# Table of minimum direct gap, ionisation energy and surface energy for films with (001) faces

For 14 films with (001) faces, we calculated the minimum direct gap, ionisation energy and surface energy with r2SCAN in VASP, and the results are listed in the table.

\begin{tabular}{lrrrrr}
\hline
crystal & crystal structure & film & minimum direct gap (eV) & ionisation energy (eV) & surface energy (J/m²) \\
\hline
Li2TiF6(001) & P4\_2/mnm & 9.1 Å & 5.3 & 8.858 & 0.31 \\
SrWO4(001) & I4\_1/a & 11.8 Å & 4.8 & 7.518 & 0.54 \\
CaI2(001) & Pnnm & 13.7 Å & 4.2 & 6.393 & 0.29 \\
ZrHfO4(001) & P-42\_1m & 12.9 Å & 4.1 & 5.871 & 1.92 \\
ScTaO4(001) & P2\_1 & 15.4 Å & 3.7 & 4.615 & 1.94 \\
BaTeO3(001) & P2\_1/m & 13.5 Å & 3.2 & 5.334 & 0.21 \\
AgPbAsS3(001) & P2\_1/c & 10.8 Å & 2.0 & 5.607 & 0.28 \\
RbBSe3(001) & P2\_1/c & 5.9 Å & 1.9 & 4.849 & 0.23 \\
Cd2P3I(001) & C2/c & 3.7 Å & 1.7 & 4.966 & 0.42 \\
KSbS2(001) & C2/c & 11.7 Å & 1.6 & 4.872 & 0.16 \\
RuS2(001) & Pa-3 & 11.2 Å & 1.2 & 5.161 & 1.26 \\
YSc2N3(001) & Cmcm & 9.3 Å & 0.6 & 3.417 & 1.14 \\
YN(001) & rock salt & 12.3 Å & 0.6 & 3.322 & 1.14 \\
LaAs(001) & rock salt & 9.3 Å & 0.1 & 3.791 & 0.64 \\
\hline
\end{tabular}

If we sort the table by ionisation energy, Li2TiF6(001) comes out on top with 8.858 eV and YN(001) at the bottom with 3.322 eV. You will see that ionisation energy and minimum direct gap tend to rise together: where the ionisation energy is higher, the minimum direct gap is mostly larger as well. The tendency does not hold everywhere. Take RuS2(001) and ScTaO4(001): RuS2(001) has the higher ionisation energy, 5.161 eV against 4.615 eV, but its minimum direct gap of 1.2 eV is smaller than the 3.7 eV of ScTaO4(001).